Calculated maximum shift of a host atom, density of states near the Fermi level and outward shift of the neighbours for 18 germanium vacancies in crystals that contain germanium follow. Method: PBEsol, program: unnamed code.

```
crystal      crystal structure                                                     defect  max. shift of a host atom (Å)  DOS within 0.4 eV of the Fermi level (states/eV per atom)  mean outward shift of neighbours (Å)
SiGe2C                    P3m1       Ge vacancy (next to 3 Ge and 1 Si), cell of 31 atoms                           0.49                                                        0.2                                  −0.5
W5Si6Ge4                    Cm                 Ge vacancy (site 1 of 4), cell of 29 atoms                           0.21                                                        0.3                                  −0.1
SiGeSn                    P3m1                Ge vacancy (next to 4 Si), cell of 23 atoms                           2.12                                                        0.2                                  −0.6
GaFe3Ge2                P6/mmm                               Ge vacancy, cell of 35 atoms                           0.14                                                        0.6                                   0.0
Si3Ge7C4                   R3m                 Ge vacancy (site 3 of 7), cell of 41 atoms                           0.46                                                        0.2                                   0.4
Si2GeSnC2                I-4m2                               Ge vacancy, cell of 53 atoms                           0.43                                                        0.1                                  −0.2
BaSrRh4Ge4                C2/m                 Ge vacancy (site 1 of 2), cell of 29 atoms                           0.13                                                        0.4                                   0.0
Si2Ge9C                   P3m1                 Ge vacancy (site 7 of 9), cell of 47 atoms                           0.57                                                        0.1                                   0.0
W2MoSi4Ge2                Fmm2                               Ge vacancy, cell of 26 atoms                           0.23                                                        0.4                                   0.0
Si3GeC2                 Cmc2_1                               Ge vacancy, cell of 23 atoms                           0.37                                                        0.2                                  −0.2
ZnNi2Ge                Heusler                               Ge vacancy, cell of 31 atoms                           0.10                                                        0.5                                   0.1
Ge9Sn                      R3m                 Ge vacancy (site 4 of 9), cell of 29 atoms                           0.71                                                        0.2                                  −0.4
Sr2Ni2SiGe                Pmm2                               Ge vacancy, cell of 23 atoms                           0.27                                                        0.7                                   0.2
NiPdGe                  P4/nmm                               Ge vacancy, cell of 23 atoms                           0.07                                                        0.4                                  −0.1
WSiGe                       Cm  Ge vacancy (next to 2 Ge, 3 Si and 5 W), cell of 35 atoms                           0.20                                                        0.3                                  −0.1
RhGe                      Pnma                               Ge vacancy, cell of 31 atoms                           0.11                                                        0.5                                   0.0
Ti3Co3SiGe2                P-6       Ge vacancy (next to 3 Co and 6 Ti), cell of 26 atoms                           0.25                                                        0.7                                  −0.1
WGe2                    I4/mmm                               Ge vacancy, cell of 47 atoms                           0.38                                                        0.3                                  −0.1
```

The table shows density of states near the Fermi level falling as maximum shift of a host atom rises. Crystals with a larger maximum shift of a host atom mostly have a lower density of states near the Fermi level. The tendency does not hold for the Ge vacancy in Sr2Ni2SiGe and the Ge vacancy in BaSrRh4Ge4. Despite a larger maximum shift of a host atom (0.27 Å against 0.13 Å), the Ge vacancy in Sr2Ni2SiGe has a higher density of states near the Fermi level, 0.7 states/eV per atom against 0.4 states/eV per atom. A further case runs against the trend. The Ge vacancy in NiPdGe has a maximum shift of a host atom of 0.07 Å and a density of states near the Fermi level of 0.4 states/eV per atom, while the Ge vacancy in Ti3Co3SiGe2 has 0.25 Å and 0.7 states/eV per atom, so the Ge vacancy in Ti3Co3SiGe2 has the larger maximum shift of a host atom of the two, yet its density of states near the Fermi level is higher.